Each row of the table belongs to one of 7 tungsten-doped crystals that contain selenium and shows its change in volume per atom, density of states near the Fermi level and distance to the site's neighbours, as VASP calculates them with rev-vdW-DF2.

```
crystal,crystal structure,defect,change in volume (%),DOS within 0.4 eV of the Fermi level (states/eV per atom),mean distance to neighbours (Å)
Ta2Se,P4/nmm,"W-doped, cell of 24 atoms",-0.3,0.612,3.01
HfTeSe,P-6m2,"W-doped, cell of 24 atoms",-3.1,0.594,2.60
VSbSe4,P-6m2,"W-doped, +2% biaxial strain in the (0001) plane, cell of 24 atoms",0.0,0.590,2.58
YNbSe4,P2/m,"W-doped, cell of 24 atoms",-0.9,0.316,2.57
TaMoSe4,P-6m2,"W-doped, cell of 24 atoms",0.1,0.371,2.55
NbMoSe2S2,P-6m2,"W-doped, cell of 24 atoms",0.1,0.500,2.54
PtSnSe4,P-3m1,"W-doped, cell of 24 atoms",-2.6,0.336,2.54
```

Of all entries, W-doped Ta2Se has the highest density of states near the Fermi level, at 0.612 states/eV per atom, and W-doped YNbSe4 the lowest density of states near the Fermi level, at 0.316 states/eV per atom. The distance to the site's neighbours and the density of states near the Fermi level tend to rise together: a larger distance to the site's neighbours usually comes with a higher density of states near the Fermi level. The tendency does not hold for W-doped YNbSe4 and W-doped NbMoSe2S2. Although W-doped YNbSe4 has a larger distance to the site's neighbours (2.57 Å against 2.54 Å), its density of states near the Fermi level is lower than that of W-doped NbMoSe2S2 (0.316 states/eV per atom against 0.500 states/eV per atom). Although the distance to the site's neighbours of W-doped TaMoSe4 (2.55 Å) almost equals that of W-doped NbMoSe2S2 (2.54 Å), their densities of states near the Fermi level differ clearly: 0.371 states/eV per atom against 0.500 states/eV per atom.